Below are 12 crystals of space group Cm. Their effective hole mass, effective electron mass and minimum direct gap were calculated with SCAN. The program was VASP. These calculations start from structures relaxed with r2SCAN. Note the difference between the columns. The mean atomic mass follows from the formula, not from the calculations.

| crystal | hole mass (mₑ) | electron mass (mₑ) | minimum direct gap (eV) | mean atomic mass (u) |
|---|---|---|---|---|
| ScAlN2 | 2.896 | 1.068 | 3.77 | 24.99 |
| CaMgMo2N6 | 1.141 | 0.812 | 0.47 | 34.03 |
| Al3BN4 | 0.812 | 0.492 | 4.09 | 18.47 |
| Sc3Al3Ga2N8 | 0.480 | 0.697 | 2.03 | 29.21 |
| Zn2SeS | 0.439 | 0.159 | 2.14 | 60.45 |
| Zn3SeS2 | 0.432 | 0.174 | 2.22 | 56.54 |
| Zn5HgSe2S4 | 0.422 | 0.147 | 1.26 | 67.81 |
| AlIn3B2N6 | 0.413 | 0.220 | 0.97 | 39.76 |
| Mg5HgTe6 | 0.381 | 0.196 | 1.88 | 90.64 |
| Zn2Cd3HgS6 | 0.380 | 0.144 | 1.26 | 71.75 |
| Be5HgTe6 | 0.281 | 0.322 | 1.99 | 84.27 |
| Zn5HgTe6 | 0.175 | 0.074 | 1.01 | 107.76 |

Compare the mean atomic mass with the effective electron mass. Where the mean atomic mass is higher, the effective electron mass tends to be smaller. Not every pair follows the trend. For Mg5HgTe6, the mean atomic mass is 90.64 u and the effective electron mass is 0.196 mₑ. For Zn5HgSe2S4, they are 67.81 u and 0.147 mₑ. So Mg5HgTe6 has the higher mean atomic mass but the larger effective electron mass. The effective electron mass ranges from 0.074 mₑ for Zn5HgTe6 to 1.068 mₑ for ScAlN2. Split the table into two groups. The 5 crystals that contain nitrogen have a mean effective electron mass of 0.658 mₑ. The rest have a mean of 0.174 mₑ.